Table of band gap and effective electron mass for crystals that contain antimony

This table contains calculated values of the band gap and effective electron mass for 10 crystals that contain antimony. The calculations were made with r2SCAN+D3(BJ) in VASP. Structures relaxed beforehand with PBEsol were used. The mean atomic mass is not a calculated result but follows from the formula.

| crystal | structure | mean atomic mass (u) | band gap (eV) | electron mass (mₑ) |
|---|---|---|---|---|
| AlIn4Sb5 | R3m | 109.5 | 0.4 | 0.03 |
| GaAlSb2 | Pmc2_1 | 85.1 | 0.8 | 0.15 |
| Al2GaSb2As | Imm2 | 73.7 | 0.9 | 0.17 |
| Al3InSb2As2 | Fmm2 | 73.6 | 0.9 | 0.14 |
| Al5Sb4As | R3m | 69.7 | 0.8 | 0.16 |
| Al3Sb2As | I-4m2 | 66.6 | 1.3 | 0.20 |
| Al2SbAs | F-43m | 62.7 | 0.9 | 0.14 |
| Al5GaSb2As4 | P3m1 | 62.3 | 0.6 | 0.11 |
| Mg6SbAs2P | Fmm2 | 44.8 | 1.4 | 0.28 |
| SbF3 | Pnma | 44.7 | 5.4 | 2.93 |

A tendency is seen for the effective electron mass to be larger in crystals whose band gap is larger. An exception is Al3InSb2As2: its band gap is larger than that of Al5Sb4As (0.9 eV against 0.8 eV), yet its effective electron mass is smaller (0.14 mₑ against 0.16 mₑ). It cannot be concluded from these calculations that all of the crystals can be made. Several exist only on paper.